For 8 point defects in crystals that contain aluminium, the table gives the defect formation energy and gap between filled and empty levels. These are calculated values, obtained with r2SCAN in VASP.

```
crystal      crystal structure                                                      defect  defect formation energy (eV)  gap between filled and empty levels (eV)
AlGaIn2Sb4                  Cm  Sb vacancy (next to 1 Al, 2 Ga and 1 In), cell of 31 atoms                          3.09                                      0.00
Al3GaSb3As                 R3m                                As vacancy, cell of 31 atoms                          3.94                                      0.00
AlInSbAs                   R3m        As vacancy (next to 3 Al and 1 In), cell of 31 atoms                          3.53                                      0.00
AlGaIn2P4                 P3m1                           Al interstitial, cell of 33 atoms                          2.91                                      0.00
Al3In2Sb3P2                R3m                            O interstitial, cell of 31 atoms                         −3.23                                      0.22
Al5GaN6                   P3m1                  Al vacancy (site 1 of 5), cell of 47 atoms                          9.11                                      0.33
Al4AsP3                   Amm2                   P vacancy (site 2 of 2), cell of 31 atoms                          4.67                                      0.44
Al2Ga2GeO8                C2/m                                Ga vacancy, cell of 25 atoms                          9.65                                      0.60
```

Crystals that contain indium, 4 in this table, average 0.06 eV in gap between filled and empty levels, while the others average 0.34 eV. As a rule, the gap between filled and empty levels is larger where the defect formation energy is higher, with some exceptions. Compare the As vacancy in Al3GaSb3As and the O interstitial in Al3In2Sb3P2. The defect formation energy is higher for the As vacancy in Al3GaSb3As (3.94 eV against −3.23 eV), but the gap between filled and empty levels of the As vacancy in Al3GaSb3As is smaller (0.00 eV against 0.22 eV), contrary to the trend.